### Calculated density, density of states near the Fermi level and formation energy for crystals of three elements

Using SIESTA 5.4.2 with LDA, we obtained the density, density of states near the Fermi level and formation energy of 14 crystals of three elements, listed in the table below.

```
crystal            density (g/cm³)  DOS within 0.2 eV of the Fermi level (states/eV per atom)  formation energy (eV/atom)
NbMoS4 (P2/m)                 4.99                                                       0.49                       −1.08
Zn2SbBr (R3m)                 5.04                                                       0.15                       −0.15
Al4CuRu (I422)                5.13                                                       0.49                       −0.30
Ge3Sn4Pb (P3m1)               6.14                                                       0.14                        0.11
Ga3SbTe6 (R3m)                6.75                                                       0.40                       −0.16
Ni2TeSe (P4mm)                7.59                                                       0.87                       −0.10
Li2AuSb (F-43m)               8.17                                                       0.07                       −0.56
ZrNb3N4 (C2/m)                8.24                                                       0.32                       −1.83
Ba2IrO4 (I4/mmm)              8.58                                                       0.49                       −2.43
NbMo2Ge6 (C222)               8.84                                                       0.38                       −0.24
WPBr (P-6m2)                  9.35                                                       0.79                       −0.05
NbRuN (P4/nmm)                9.39                                                       0.73                       −0.22
MnNi2Sn (Heusler)             9.47                                                       0.67                       −0.06
Al2CoIr (Heusler)            10.44                                                       0.42                       −0.86
```

Knowing the density of states near the Fermi level of a crystal here says little about its formation energy. No crystal in the table exceeds the formation energy of Ge3Sn4Pb, and none falls below that of Ba2IrO4.